**Crystals of space group P3m1: volume per atom, bulk modulus and shear modulus**

I computed volume per atom, bulk modulus and shear modulus for 16 crystals of space group P3m1 with Stillinger-Weber, using LAMMPS. The results are in the table.

```
crystal       volume per atom (Å³)  bulk modulus (GPa)  shear modulus (GPa)
Zn3CdTe2Se2                 26.670                  66                 28.1
Hg6Te2SeS3                  28.143                  53                 17.0
Hg4TeS3                     26.934                  60                 19.1
Cd6Te3Se2S                  30.199                  48                 25.0
ZnHgS2                      22.314                  87                 28.1
Zn2Hg2Te2SeS                27.388                  58                 21.8
CdHg2Te3                    33.793                  42                 16.1
ZnCd2HgSe2S2                25.084                  63                 32.8
Zn2Cd2TeSe2S                25.755                  67                 31.9
Zn2CdHg3Te6                 31.812                  46                 17.0
Zn5CdSe6                    23.541                  63                 28.7
Cd5Hg3SeS7                  25.293                  62                 32.9
Zn3Hg3Se5S                  24.803                  63                 24.5
Hg3TeS2                     27.587                  56                 17.6
Zn5CdTeS5                   22.030                  98                 32.1
Zn2CdHgSe2S2                23.916                  69                 32.6
```

The shear modulus is highest for Cd5Hg3SeS7, with 32.9 GPa, and lowest for CdHg2Te3, with 16.1 GPa. Where the volume per atom is larger, the shear modulus is mostly lower.

Compare Cd5Hg3SeS7 and ZnHgS2. The volume per atom of Cd5Hg3SeS7 is larger (25.293 Å³ against 22.314 Å³), but its shear modulus, 32.9 GPa, is higher than that of ZnHgS2, 28.1 GPa. 10 crystals contain tellurium. Their shear modulus averages 22.6 GPa, against 29.9 GPa for the remaining ones. The volume per atom hardly differs between ZnCd2HgSe2S2 (25.084 Å³) and Zn3Hg3Se5S (24.803 Å³). The shear modulus does: 32.8 GPa against 24.5 GPa.